# Calculated mean nearest-neighbour distance and formation energy for crystals that contain niobium

This page collects the calculated mean nearest-neighbour distance and formation energy of 7 crystals that contain niobium, obtained with MACE-MPA-0+D3(BJ) in MACE. Mean atomic mass is fixed by the formula and is not a result of the calculations.

```
crystal,structure,mean nearest-neighbour distance (Å),formation energy (eV/atom),mean atomic mass (u)
K2NaNb3Se9,P3m1,2.6413,-0.74,72.71
NbBiO4,Pnna,1.9722,-2.27,60.98
Rb3NbS4,I-42m,2.6400,-1.18,59.69
Rb2TaNbO6,Pm,2.1147,-2.68,54.08
TaNbO5,Pmn2_1,1.9004,-2.85,50.55
NbNO,C2/m,1.9486,-1.72,40.97
KNa2TaNb2O9,Pm,2.0685,-2.70,39.72
```

K2NaNb3Se9 tops the table in formation energy with -0.74 eV/atom, while TaNbO5 is at the bottom with -2.85 eV/atom. On the whole, the formation energy is higher where the mean nearest-neighbour distance is larger. One exception is Rb2TaNbO6 compared with NbNO: a larger mean nearest-neighbour distance (2.1147 Å against 1.9486 Å), but a lower formation energy (-2.68 eV/atom against -1.72 eV/atom). Mean formation energy: -2.74 eV/atom for the 3 crystals that contain tantalum, -1.48 eV/atom for the others.